**Calculated maximum atomic spin moment and volume per atom for crystals that contain iron**

This brief covers 21 crystals that contain iron. The maximum atomic spin moment and volume per atom in the table come from my PBE+U calculations in VASP. I took the mean atomic mass from the formula, not from the calculations.

```
crystal             max. spin moment of an atom (μB)  volume per atom (Å³)  mean atomic mass (u)
K2FeSe2O6 (R-3m)                                 3.8                  15.9                 35.27
LiFe3Co2O8 (R3m)                                 4.2                  10.4                 30.02
Ca5V3Fe2O14 (P1)                                 3.8                  12.8                 28.70
K2AlFeF7 (Imma)                                  3.8                  14.5                 26.73
RbZnFeF6 (Imma)                                  4.4                  16.2                 35.63
KTi3FeO8 (Cm)                                    4.3                  12.1                 28.20
FeAgRhF6 (P4_2nm)                                3.8                  14.1                 42.29
Sr7FeIr2O12 (R32)                                4.2                  14.6                 56.62
V5FeO9F3 (Amm2)                                  4.3                  11.1                 28.42
Na3MnFe3O8 (R-3m)                                4.3                  11.5                 27.96
InFe6O8 (Fm-3m)                                  3.7                  14.6                 38.53
Tl2Fe2Ge2O7 (Ama2)                               3.7                  16.3                 59.82
RbFeCoF6 (C2/m)                                  4.4                  16.1                 34.91
Gd4Fe3B6 (R-3m)                                  7.0                  14.1                 66.26
Na4MnFe3O8 (P2/m)                                4.3                  11.0                 27.65
Na4FeNi3O8 (C2/m)                                4.0                  10.5                 28.24
Fe4PbO7 (C2/c)                                   4.2                  15.5                 45.21
FeNiAs2O8 (Pc)                                   4.3                  17.1                 32.70
NaFeCuF6 (P321)                                  4.4                  13.0                 28.49
Cr2Fe2O7 (C2/m)                                  4.0                  12.1                 29.79
Al3FeO6 (Pc)                                     4.3                   9.2                 23.28
```

I find the largest volume per atom for FeNiAs2O8 (17.1 Å³) and the smallest for Al3FeO6 (9.2 Å³). The mean atomic mass and the volume per atom tend to rise together in this table.

LiFe3Co2O8 and K2AlFeF7 do not fit the tendency. With 30.02 u against 26.73 u, LiFe3Co2O8 has the higher mean atomic mass, while its volume per atom of 10.4 Å³ is smaller than the 14.5 Å³ of K2AlFeF7. The tendency also fails for Gd4Fe3B6 and FeNiAs2O8. I get 66.26 u and 32.70 u for the mean atomic mass, so Gd4Fe3B6 has the higher mean atomic mass, but I get 14.1 Å³ and 17.1 Å³ for the volume per atom, so its volume per atom is smaller. Averaged over the 4 crystals that contain sodium, the volume per atom is 11.5 Å³, against 13.9 Å³ for the rest.